### Computed Fermi velocity and lattice parameter a of crystals of space group P-6m2 that contain molybdenum

Below are 6 crystals of space group P-6m2 that contain molybdenum. Their Fermi velocity and lattice parameter a come from PBEsol calculations carried out in SIESTA. The mean atomic mass is not a result of the calculations. It follows from the formula.

```
crystal,mean atomic mass (u),mean Fermi velocity (×10⁵ m/s),a (Å)
TiMoN2,43,2.099,2.8464
ZrMoC2,53,4.195,3.1042
Mo2SiC,58,4.280,2.9568
Co3Mo,68,2.983,2.5885
Cu3Mo,72,5.268,2.6082
Ru3Mo,100,4.804,2.7192
```

Crystals with a higher mean atomic mass mostly have a higher Fermi velocity as well. For Co3Mo and ZrMoC2, the mean atomic mass is 68 u and 53 u, and the Fermi velocity is 2.983 ×10⁵ m/s and 4.195 ×10⁵ m/s. Here the crystal with the higher mean atomic mass has the lower Fermi velocity, against the tendency. The Fermi velocity ranges from 2.099 ×10⁵ m/s for TiMoN2 to 5.268 ×10⁵ m/s for Cu3Mo.